The mean nearest-neighbour distance and formation energy of crystals of four elements

In the following table I have gathered the mean nearest-neighbour distance and formation energy of 10 crystals of four elements, which were obtained from PBEsol calculations carried out in VASP 6.6.1. It should be kept in mind that calculations of this kind do not show whether all of these crystals can actually be made, and some of them exist only on paper.

```
crystal	structure	mean nearest-neighbour distance (Å)	formation energy (eV/atom)
NiCuIrMo	Pmmm	2.6072	0.0904
In2Ni3Ag3Sb2	Pmm2	2.5914	0.0331
Ta4Fe4Bi3Sb	P-43m	2.5785	-0.0424
CdCu2GeTe4	Ama2	2.5962	-0.1134
NbV2WSi4	Pmm2	2.5461	-0.3206
LaRh2B2C	I4/mmm	1.9388	-0.6116
GaIn2Cu3O6	P-3m1	1.9048	-1.2182
K3Mo2Br10O	I4/mmm	2.5871	-1.2685
CsNaMnF6	F-43m	2.0819	-2.6106
Li2TaNbO6	I4mm	1.9374	-2.6536
```

The formation energy and the mean nearest-neighbour distance appear to be linked, since a higher formation energy generally comes with a larger mean nearest-neighbour distance in this set. An example that breaks the trend is NbV2WSi4, whose formation energy of -0.3206 eV/atom is higher than the -1.2685 eV/atom of K3Mo2Br10O, but whose mean nearest-neighbour distance of 2.5461 Å is smaller than the 2.5871 Å of K3Mo2Br10O.